**Volume per atom, effective hole mass and minimum direct gap of crystals that contain tin**

Using VASP at the HSE06 level, we obtained the volume per atom, effective hole mass and minimum direct gap of 17 crystals that contain tin, as listed below.

| crystal | structure | volume per atom (Å³) | hole mass (mₑ) | minimum direct gap (eV) |
|---|---|---|---|---|
| CdAg2SnTe4 | I-42m | 34.079 | 0.173 | 0.614 |
| MgSnBiP | I2_12_12_1 | 30.212 | 0.116 | 0.472 |
| SnS2 | I-42d | 29.718 | 0.764 | 3.142 |
| MgSnSbP | I2_12_12_1 | 29.253 | 0.211 | 1.082 |
| SiSn | zinc blende | 27.058 | 0.128 | 1.444 |
| MgSnAsP | I2_12_12_1 | 26.160 | 0.283 | 1.710 |
| Cu2HgSnSe4 | I-4 | 24.961 | 0.137 | 0.428 |
| SiSnPb2P4 | I-4 | 24.799 | 0.433 | 0.779 |
| Ca2SiSnP4 | I-4 | 24.099 | 0.440 | 2.573 |
| SnS2 | Fd-3m | 23.534 | 0.833 | 2.295 |
| Zn4SiSn3P8 | C2 | 21.786 | 0.237 | 2.081 |
| HfCd2Cu4SnS8 | Amm2 | 21.485 | 0.590 | 1.709 |
| TaIrSn | half-Heusler | 19.614 | 0.644 | 2.353 |
| CaSn2O5 | C2/c | 14.136 | 1.980 | 3.314 |
| ScTaSn2O6 | Fm-3m | 13.277 | 0.395 | 2.767 |
| Si5SnN8 | Pm | 11.248 | 1.136 | 4.832 |
| SnO2 | Pa-3 | 11.004 | 1.817 | 2.758 |

The minimum direct gap ranges from 0.428 eV for Cu2HgSnSe4 to 4.832 eV for Si5SnN8. Across the table, effective hole mass and minimum direct gap broadly rise together. One departure from this trend involves SnS2 (Fd-3m) and ScTaSn2O6: although the effective hole mass of SnS2 (Fd-3m) is larger (0.833 mₑ versus 0.395 mₑ), its minimum direct gap, 2.295 eV, is smaller than that of ScTaSn2O6, 2.767 eV. Averaged over the 3 crystals that contain magnesium, the minimum direct gap is 1.088 eV. The remaining ones average 2.221 eV. SiSnPb2P4 and Ca2SiSnP4 have nearly the same effective hole mass (0.433 mₑ and 0.440 mₑ) but clearly different minimum direct gaps (0.779 eV and 2.573 eV).